### Minimum direct gaps for crystals of space group P-3m1

For this exercise, 7 crystals of space group P-3m1 were calculated with G0W0@LDA in ABINIT, and the table gives their minimum direct gaps. The crystal structures used here had been relaxed beforehand with r2SCAN. The mean atomic mass in the table is simply derived from the formula of each crystal.

```
crystal	mean atomic mass (u)	minimum direct gap (eV)
Ca2MgTe3	81	3.3
CsLi3S2	36	4.6
Cs2PtC2	97	1.9
Mg3Sb2	63	1.6
Ca2MgS3	33	5.1
Ca2MgSe3	57	3.7
K2PtC2	59	1.8
```

- In this set, no crystal has a minimum direct gap above that of Ca2MgS3 (5.1 eV), and none has one below that of Mg3Sb2 (1.6 eV).
- If we order the crystals by mean atomic mass, the minimum direct gap mostly falls along the list.
- Check Ca2MgTe3 and K2PtC2 for yourself. Ca2MgTe3 has the higher mean atomic mass (81 u, against 59 u for K2PtC2), yet its minimum direct gap (3.3 eV) is larger than that of K2PtC2 (1.8 eV).
- When one element is replaced by the one below it in the periodic table, the minimum direct gap goes down each time (Ca2MgS3 5.1 eV, Ca2MgSe3 3.7 eV, Ca2MgTe3 3.3 eV).